Using VASP 6.6.1 with PBE, the volume per atom, density and band gap were calculated for 8 crystals that contain yttrium, and the results are gathered in the table.

```
crystal      structure  volume per atom (Å³)  density (g/cm³)  band gap (eV)
Rb2NaYF6         Fm-3m                 18.20             3.62            6.5
YNbO4            I-4m2                 14.94             4.55            1.9
YAl2N3            Immm                 10.79             4.74            1.4
Y3AlIn2N6         P4mm                 13.40             6.27            0.5
YNi2       cubic Laves                 15.46             7.39            0.0
Y4Pd4SiBi         P4/m                 21.98             7.69            0.0
YAl8Au4         I4/mmm                 17.78             7.85            0.0
LaYRu6Sn4       P6/mmm                 20.09             9.02            0.0
```

The density and the band gap tend to run counter to each other, with a higher density generally accompanied by a smaller band gap.

As a rule, PBE gives band gaps that are smaller than the measured values. As a rule, volumes from PBE come out a little larger than measured, which makes the densities a little too low.